The table lists gap between filled and empty levels, maximum shift of a host atom, outward shift of the neighbours and maximum atomic spin moment for 9 point defects in crystals that contain oxygen, calculated with PBEsol in VASP.

```
crystal   crystal structure                                                               defect  gap between filled and empty levels (eV)  max. shift of a host atom (Å)  mean outward shift of neighbours (Å)  max. spin moment of an atom (μB)
KLaO2                  R-3m                                          K vacancy, cell of 27 atoms                                     0.000                            0.1                                  0.12                               0.1
MgZnO2                P-4m2                                         Mg vacancy, cell of 31 atoms                                     0.000                            0.2                                  0.21                               0.3
ZnGaTlO4                R3m                                         Tl vacancy, cell of 27 atoms                                     0.000                            0.2                                  0.16                               0.4
NiCO3                  R-3c                                         Ni vacancy, cell of 39 atoms                                     0.000                            0.2                                  0.15                               1.5
HfO2               P4_2/nmc  Hf vacancy, +3% biaxial strain in the (001) plane, cell of 23 atoms                                     0.221                            0.2                                  0.14                               0.5
Mg2Zn3O5              I-4m2                           Zn vacancy (site 1 of 2), cell of 49 atoms                                     0.000                            0.2                                  0.22                               0.2
InCuO2                 R-3m                                         In vacancy, cell of 27 atoms                                     0.000                            0.3                                  0.25                               0.3
ZrGeO4                 Cmmm                                         Ge vacancy, cell of 23 atoms                                     0.263                            0.7                                  0.30                               0.9
ZrHfO4                 P2_1                                         Hf vacancy, cell of 23 atoms                                     0.000                            0.8                                  0.22                               0.6
```

The K vacancy in KLaO2 has the smallest outward shift of the neighbours in the table, at 0.12 Å. The largest outward shift of the neighbours, 0.30 Å, is found for the Ge vacancy in ZrGeO4. Crystals with a larger maximum shift of a host atom tend to have a larger outward shift of the neighbours. Against the trend, the Hf vacancy in ZrHfO4, although its maximum shift of a host atom (0.8 Å) is larger than that of the In vacancy in InCuO2 (0.3 Å), has an outward shift of the neighbours of 0.22 Å, which is smaller than the 0.25 Å of the In vacancy in InCuO2.